Each row holds one of 11 crystals that contain gallium. The columns give the effective hole mass and minimum direct gap, calculated with r2SCAN in GPAW 26.7.0. Atomic positions and cells were relaxed beforehand with PBE+D3(BJ).

| crystal | hole mass (mₑ) | minimum direct gap (eV) |
|---|---|---|
| Ga4In4Se7S (P3m1) | 0.241 | 0.888 |
| Ga2In2Se3S (P3m1) | 0.261 | 1.007 |
| Ga3InSe4 (P3m1) | 0.256 | 1.069 |
| GaInS2 (P6_3mc) | 0.359 | 1.406 |
| GaInS2 (P-6m2) | 0.406 | 1.453 |
| LiGaBr4 (Cmmm) | 1.098 | 1.510 |
| Ga2SeS (P6_3mc) | 0.362 | 1.683 |
| Ga3InS4 (P3m1) | 0.415 | 1.735 |
| Al3Ga5Se8 (P3m1) | 0.382 | 1.760 |
| Ga4SeS3 (P3m1) | 0.394 | 1.888 |
| Al3Ga5S8 (P3m1) | 0.650 | 2.532 |

Among these crystals, the effective hole mass is largest for LiGaBr4 (1.098 mₑ). It is smallest for Ga4In4Se7S (0.241 mₑ). The minimum direct gap and the effective hole mass tend to rise together. Where the minimum direct gap is larger, the effective hole mass is mostly larger too. Ga4SeS3 and LiGaBr4 go against this tendency. Ga4SeS3 has the larger minimum direct gap of the two (1.888 eV against 1.510 eV). Yet its effective hole mass is smaller (0.394 mₑ against 1.098 mₑ). Among the crystals, 6 contain selenium. Their mean effective hole mass is 0.316 mₑ, against 0.586 mₑ for the rest.